## Calculated maximum atomic spin moment and formation energy, crystals of space group P-6m2

The table lists maximum atomic spin moment and formation energy for 12 crystals of space group P-6m2. We compute all values with PBEsol in VASP.

```
crystal	max. spin moment of an atom (μB)	formation energy (eV/atom)
GdYTe2	6.994	-1.3954
Gd2GaAu2P	6.800	-0.8750
Eu2CuAgSb2	6.576	-0.7382
MnZnTe2	4.198	0.0066
TaMn6Al3As3	1.950	-0.2461
CoNi4Cu5	1.601	0.0520
Co6NiIr	1.577	0.0041
Rb2VCS	1.402	0.2880
Al2Co3Ni3	1.220	-0.2971
ScAlFe4N2	0.690	-0.1389
InNi9Sn2	0.654	0.3162
CoW6Mo	0.578	0.4473
```

We see a general tendency for a larger maximum atomic spin moment to go with a lower formation energy. Not every pair follows the pattern. For MnZnTe2 and Al2Co3Ni3, the maximum atomic spin moments are 4.198 μB and 1.220 μB, so MnZnTe2 has the larger maximum atomic spin moment, yet the formation energies are 0.0066 eV/atom and -0.2971 eV/atom, and the formation energy of MnZnTe2 is the higher one. One more counterexample comes from CoNi4Cu5 and ScAlFe4N2. For maximum atomic spin moment, we get 1.601 μB for CoNi4Cu5 and 0.690 μB for ScAlFe4N2. For formation energy, we get 0.0520 eV/atom for CoNi4Cu5 and -0.1389 eV/atom for ScAlFe4N2. So CoNi4Cu5 has the larger maximum atomic spin moment but the higher formation energy. The formation energy spans from -1.3954 eV/atom for GdYTe2 to 0.4473 eV/atom for CoW6Mo.